Results for films with (001) faces that contain sulfur: band gap and mean nearest-neighbour distance

The following table gives the band gap and mean nearest-neighbour distance for 8 films with (001) faces that contain sulfur. The values are results of PBEsol calculations run in GPAW.

| crystal | crystal structure | film | band gap (eV) | mean nearest-neighbour distance (Å) |
|---|---|---|---|---|
| RhSbS(001) | P2_13 | 12.0 Å | 0.256 | 2.405 |
| BaS2(001) | Cmcm | 9.0 Å | 0.548 | 2.456 |
| CdBiS2Cl(001) | Pnma | 6.3 Å | 1.057 | 2.594 |
| ScS(001) | – | 8 Å, Sc at the surface | 0.000 | 2.491 |
| HfSO(001) | P2_13 | 5.7 Å | 2.570 | 2.104 |
| Sr3Cd2S5(001) | – | 15 Å, Cd at the surface | 0.434 | 2.785 |
| CdS(001) | rock salt | 13.6 Å | 0.000 | 2.659 |
| Sr3Pb2S5(001) | – | 15 Å, Pb at the surface | 1.233 | 2.864 |

The crystals Sr3Pb2S5(001) and HfSO(001) mark the two ends of the range in mean nearest-neighbour distance, with 2.864 Å and 2.104 Å, respectively. No clear relation between band gap and mean nearest-neighbour distance can be seen in this table.